The table below lists 6 silicon vacancies with their maximum shift of a host atom, outward shift of the neighbours and maximum atomic spin moment, all calculated with PBE in GPAW 26.7.0.

```
crystal,crystal structure,defect,max. shift of a host atom (Å),mean outward shift of neighbours (Å),max. spin moment of an atom (μB)
SiGe,Pmc2_1,"Si vacancy (next to 2 Ge and 2 Si), cell of 23 atoms",1.8,-0.5,0.0
SiO2,P4_12_12,"Si vacancy, cell of 23 atoms",0.5,-0.2,0.6
SiGe2,P3m1,"Si vacancy (site 2 of 2), cell of 23 atoms",0.4,-0.1,0.0
Si13Ge3,Cm,"Si vacancy (site 2 of 13), cell of 31 atoms",0.4,-0.1,0.0
HfSiO4,Cmmm,"Si vacancy, cell of 23 atoms",0.5,0.3,0.3
Si2SnC3,Cm,"Si vacancy (site 1 of 4), cell of 23 atoms",0.9,0.5,0.0
```

For this set of crystals, the maximum shift of a host atom and the outward shift of the neighbours vary without any clear link between them.